# The density and net spin moment per atom of crystals of four elements

This table collects calculated density and net spin moment per atom for 14 crystals of four elements. The calculations were carried out in VASP 6.6.1 with PBEsol.

```
crystal,structure,density (g/cm³),net moment per atom (μB)
SmTi2AlN,P4/mmm,5.810,1.225
EuTi2PbO6,P4/mmm,7.712,0.681
Sc2AlFeO6,R3,4.313,0.500
Sr2FeSnO6,P4/mmm,6.034,0.344
Fe5Co6CuPt2,P4mm,11.142,1.750
TiFe2BiO6,C2/m,6.423,0.412
Ti2AlBiO6,R3,6.455,0.144
SrCaFe2O4,P4/mmm,5.213,0.729
Li2Mn3NiO8,R3m,4.562,0.499
LiFeP2O7,P2_1,3.018,0.455
Cr2Co2SiGe,P-6m2,7.799,0.680
MnCdPI,Cm,5.696,0.000
ZrCuWO6,P4_2nm,6.950,0.111
LiMn3Zn2O8,R3m,5.166,0.572
```

Looking at the density, the two ends of the range are Fe5Co6CuPt2 at 11.142 g/cm³ and LiFeP2O7 at 3.018 g/cm³. In this table there is no clear relationship between the density and the net spin moment per atom. Taking the 3 crystals that contain lithium on their own gives a mean density of 4.249 g/cm³, while the rest of the table averages 6.686 g/cm³.

Calculations of this kind do not show whether all of these crystals can actually be made, and some of them exist only on paper.